# Crystals that contain barium: calculated band gaps

The table below contains 9 crystals that contain barium, together with their band gaps as calculated in VASP with LAK. The geometries used here come from a relaxation carried out beforehand with PBE. The mean atomic mass is given by the formula of each crystal and does not come from the calculations.

| crystal | mean atomic mass (u) | band gap (eV) |
|---|---|---|
| BaTiO3 (Amm2) | 47 | 2.9 |
| BaTiO3 (P4mm) | 47 | 2.3 |
| BaTiO3 (cubic perovskite) | 47 | 2.3 |
| BaHfTi2O6 (P4/mmm) | 51 | 0.0 |
| Ba2TaFeO6 (P4/mmm) | 61 | 0.0 |
| Ba2NbBiO6 (P4/mmm) | 67 | 0.0 |
| BaLi2SnSe4 (P-42c) | 73 | 1.3 |
| BaZrAl2Se6 (I-42m) | 76 | 0.1 |
| BaPbSO (R3m) | 98 | 2.6 |

The band gap and the mean atomic mass show no clear relation in this table. For the 4 crystals that contain titanium, the band gap averages 1.9 eV. The other crystals average 0.8 eV.